Below are the calculated shear modulus, formation energy and minimum optical phonon frequency of 11 crystals of space group Pmmm. All values were obtained with MACE-MPA-0 in MACE.

| crystal | shear modulus (GPa) | formation energy (eV/atom) | min. optical phonon at Γ (cm⁻¹) |
|---|---|---|---|
| YSc2InN4 | 120.95 | −1.291 | 118.04 |
| TiAlCoPt | 62.95 | −0.711 | 71.45 |
| Sn2Pb2Te3Se | 20.50 | −0.393 | −85.74 |
| TiTaAl2 | 68.87 | −0.336 | 86.49 |
| HfTaSi2 | 54.15 | −0.308 | −92.19 |
| Fe2PdPt | 80.54 | −0.148 | 92.90 |
| FeNiPdPt | 83.22 | −0.143 | 114.93 |
| Ta2SiGe | 68.68 | −0.134 | −81.05 |
| Fe3Co3Pt2 | 82.57 | −0.104 | 92.33 |
| MnCoPd2 | 70.49 | −0.069 | 105.27 |
| Co2Ni4PdPt | 97.65 | 0.000 | 102.95 |

Where the shear modulus is higher, the minimum optical phonon frequency is usually higher as well. The tendency does not hold for Fe3Co3Pt2 and MnCoPd2. Although Fe3Co3Pt2 has the higher shear modulus, 82.57 GPa compared with 70.49 GPa, its minimum optical phonon frequency of 92.33 cm⁻¹ is lower than the 105.27 cm⁻¹ of MnCoPd2. Negative entries in the phonon frequency table denote imaginary frequencies. Where they occur, the structure is not stable in the given form. Whether every crystal listed here can be synthesized is not shown by calculations of this kind. Some are known only as hypothetical structures.